This table gives ionisation energy, minimum direct gap and electron affinity for 6 films that contain oxygen. None of these values are measured. They come from HISS calculations carried out in the unnamed plane-wave code. The crystal structures had been relaxed with r2SCAN before these calculations.

```
crystal	crystal structure	film	ionisation energy (eV)	minimum direct gap (eV)	electron affinity (eV)
BaSrCa2Sb2O(100)	I4mm	9.6 Å	2.8	0.7	2.09
AuO(110)	P2_1/c	7.8 Å	7.4	1.2	6.45
Cu2O(311)	Pn-3m	5.1 Å	6.5	2.5	4.01
V2O5(100)	Pmmn	5.3 Å	10.1	4.7	5.41
BiVO4(101)	I4_1/a	4.7 Å	8.0	5.1	2.93
SiO2(101)	P4_12_12	8.2 Å	10.7	8.4	2.30
```

Crystals with a larger minimum direct gap mostly have a higher ionisation energy as well, though this is a tendency and not a strict rule. Cu2O(311) and AuO(110) go against this trend. Cu2O(311) has the larger minimum direct gap of the two (2.5 eV against 1.2 eV), yet its ionisation energy (6.5 eV) is lower than that of AuO(110) (7.4 eV). Looking at the minimum direct gap column, the largest value is 8.4 eV for SiO2(101) and the smallest is 0.7 eV for BaSrCa2Sb2O(100).